All values in the following table come from PET-OMat-S+D3(BJ) calculations in UPET 0.3.1 and give the outward shift of the neighbours and defect formation energy of 12 tungsten vacancies.

```
crystal     crystal structure                                                                 defect  mean outward shift of neighbours (Å)  defect formation energy (eV)
WSe2                 P6_3/mmc  W vacancy, −4.5% biaxial strain in the (0001) plane, cell of 23 atoms                                −0.069                          2.56
WMoSe4                  P-3m1                                            W vacancy, cell of 35 atoms                                −0.063                          4.26
WSeS                       Cm                     W vacancy (next to 1 S and 5 Se), cell of 23 atoms                                −0.054                          4.70
WMoSe3S                  P3m1                                            W vacancy, cell of 23 atoms                                −0.053                          4.46
W4TeSe7                  P3m1                              W vacancy (site 2 of 4), cell of 35 atoms                                −0.051                          4.27
W2SeS3                    R3m                     W vacancy (next to 3 S and 3 Se), cell of 23 atoms                                −0.038                          5.10
W3MoS8                  P-6m2                              W vacancy (site 1 of 2), cell of 47 atoms                                −0.035                          6.31
WMoS4                     R3m                                            W vacancy, cell of 23 atoms                                −0.034                          6.32
W3SeS5                      –              W vacancy (next to 4 S and 2 Se), sheet, cell of 26 atoms                                −0.033                          5.39
WMoSe2S2                 P3m1                                            W vacancy, cell of 23 atoms                                −0.031                          4.96
WMoSeS3                  P3m1                                            W vacancy, cell of 23 atoms                                −0.022                          6.23
W2Mo2Se3S5               P3m1                              W vacancy (next to 6 S), cell of 35 atoms                                 0.010                          5.73
```

Looking at the defect formation energy, the values span from 2.56 eV for the W vacancy in WSe2 to 6.32 eV for the W vacancy in WMoS4. As a rule of thumb for this table, a higher defect formation energy goes along with a larger outward shift of the neighbours, though not in every case. One exception to this is the W vacancy in W3MoS8, which has a higher defect formation energy than the W vacancy in WMoSe2S2 (6.31 eV against 4.96 eV), yet its outward shift of the neighbours of −0.035 Å is smaller than the −0.031 Å of the W vacancy in WMoSe2S2. The W vacancy in WMoS4 and the W vacancy in W2Mo2Se3S5 also go against the tendency. The defect formation energy of the W vacancy in WMoS4 is higher at 6.32 eV, compared with 5.73 eV for the W vacancy in W2Mo2Se3S5, but its outward shift of the neighbours is smaller, −0.034 Å against 0.010 Å.